The table lists 15 films with (001) faces. For each, the minimum direct gap and ionisation energy come from HSEsol calculations run in VASP 6.6.1. The crystal structures had been relaxed with PBE before these calculations.

| crystal | crystal structure | film | minimum direct gap (eV) | ionisation energy (eV) |
|---|---|---|---|---|
| SiO2(001) | – | 9 Å, O at the surface | 5.2 | 9.424 |
| MgO(001) | rock salt | 8.5 Å | 4.9 | 6.426 |
| HfO2(001) | rutile | 8.1 Å | 4.7 | 6.388 |
| ZrTiO4(001) | P2/c | 5.2 Å | 4.7 | 7.353 |
| SiGeO4(001) | P2_1/c | 9.4 Å | 4.5 | 8.504 |
| TiO2(001) | P4_2/mnm | 5.9 Å | 4.2 | 7.977 |
| SrO(001) | – | 13 Å, Sr at the surface | 3.5 | 4.648 |
| SnO2(001) | rutile | 4.9 Å | 2.1 | 7.525 |
| Si(001) | diamond | 9.6 Å, H-capped | 1.9 | 5.554 |
| SiGe(001) | Pnma | 6.8 Å, H-capped | 1.5 | 4.980 |
| ScInN2(001) | – | 9 Å, In at the surface | 1.5 | 4.517 |
| Ge5Sn(001) | C2/m | 10.7 Å, H-capped | 1.2 | 4.998 |
| ScN(001) | – | 9 Å, Sc at the surface | 1.0 | 4.115 |
| YScN2(001) | – | 9 Å, Y at the surface | 1.0 | 2.849 |
| SnTe(001) | rock salt | 9.6 Å | 0.6 | 4.509 |

On the whole, the ionisation energy is higher where the minimum direct gap is larger. MgO(001) and SiGeO4(001) go against this. The minimum direct gap of MgO(001) is larger (4.9 eV against 4.5 eV), but its ionisation energy is lower (6.426 eV against 8.504 eV).